Results for crystals that contain copper: Young's modulus, density, transverse speed of sound and maximum zone-centre phonon frequency without LO shift

The following table presents the Young's modulus, density, transverse speed of sound and maximum zone-centre phonon frequency without LO shift of 15 crystals that contain copper, as calculated with CHGNet 0.3.0 using the chgnet package.

| crystal | structure | Young's modulus (GPa) | density (g/cm³) | transverse speed of sound (km/s) | max. phonon at Γ, no LO shift (cm⁻¹) |
|---|---|---|---|---|---|
| CuAu | P4/mmm | 46.55 | 14.5 | 1.1 | 138.0 |
| Cu3Pd | Cu3Au type | 84.28 | 9.6 | 1.8 | 191.0 |
| LaHf2CuO6 | P4/mmm | 119.41 | 8.0 | 2.3 | 733.3 |
| GaCuW2O8 | P2 | 113.84 | 7.7 | 2.3 | 756.4 |
| CdCuO2 | P4/mmm | 99.00 | 7.3 | 2.2 | 450.8 |
| Cu2O | Pn-3m | 4.98 | 6.1 | 0.5 | 517.8 |
| Ni3Cu2SbO8 | R-3m | 51.62 | 6.0 | 1.7 | 501.6 |
| MgCdCu4O6 | Cm | 24.00 | 5.4 | 1.2 | 436.9 |
| MgCd2CuO4 | R3m | 52.98 | 5.4 | 1.9 | 499.6 |
| CuSnPF | P4/mmm | 40.57 | 5.3 | 1.6 | 288.6 |
| TiCuO2 | R-3m | 72.15 | 5.1 | 2.2 | 504.0 |
| FeCuSO | P3m1 | 13.90 | 4.6 | 1.0 | 311.5 |
| NiCuO4 | Imma | 78.62 | 4.6 | 2.6 | 557.7 |
| MgCuO2 | P3m1 | 51.38 | 4.2 | 2.1 | 479.6 |
| Mg2Cu | antifluorite | 32.12 | 3.1 | 2.0 | 194.4 |

The transverse speed of sound and the Young's modulus vary largely in the same direction: a higher transverse speed of sound usually coincides with a higher Young's modulus. MgCuO2 and Cu3Pd do not follow the tendency. The transverse speed of sound is 2.1 km/s for MgCuO2 and 1.8 km/s for Cu3Pd, so higher for MgCuO2, while the Young's modulus of MgCuO2 (51.38 GPa) is lower than that of Cu3Pd (84.28 GPa). The highest transverse speed of sound in the table belongs to NiCuO4, with 2.6 km/s. The lowest transverse speed of sound is that of Cu2O, with 0.5 km/s.